Densities of states near the Fermi level across crystals of space group I4/mmm that contain phosphorus

The densities of states near the Fermi level below are computed values. We got them with r2SCAN in VASP 6.6.1, for 21 crystals of space group I4/mmm that contain phosphorus. One thing to know: the crystal structures came from an earlier relaxation with PBEsol. Everything is calculated except the mean atomic mass. That one you read off the formula.

```
crystal,mean atomic mass (u),DOS within 0.2 eV of the Fermi level (states/eV per atom)
CsMn2P2,60.95,0.50
SrPd2P2,72.48,0.35
CdFe4P4S,49.17,0.79
CaNi2P2,43.88,0.41
BaIr2P2,116.74,0.47
CaCu2P2,45.82,0.26
CaFe2P2,42.74,0.38
LaNi2P2,63.65,0.35
Ti4CdP4S,45.98,0.70
LaRu2P2,80.60,0.45
CaCo2P2,43.98,0.45
Hf2TiP2O,80.47,0.68
BaRu2P2,80.28,0.31
InCd2PO2,67.10,0.08
LiNi2P2,37.25,0.48
SrRu2P2,70.34,0.31
BaFe2P2,62.19,0.49
P2TeO2,44.31,0.21
BaMn2P2,61.83,0.52
SrCo2P2,53.49,0.53
SrRh2P2,71.08,0.57
```

The density of states near the Fermi level doesn't tell you much about the mean atomic mass here. They aren't related in any clear way. For the density of states near the Fermi level, the two ends are CdFe4P4S at 0.79 states/eV per atom and InCd2PO2 at 0.08 states/eV per atom.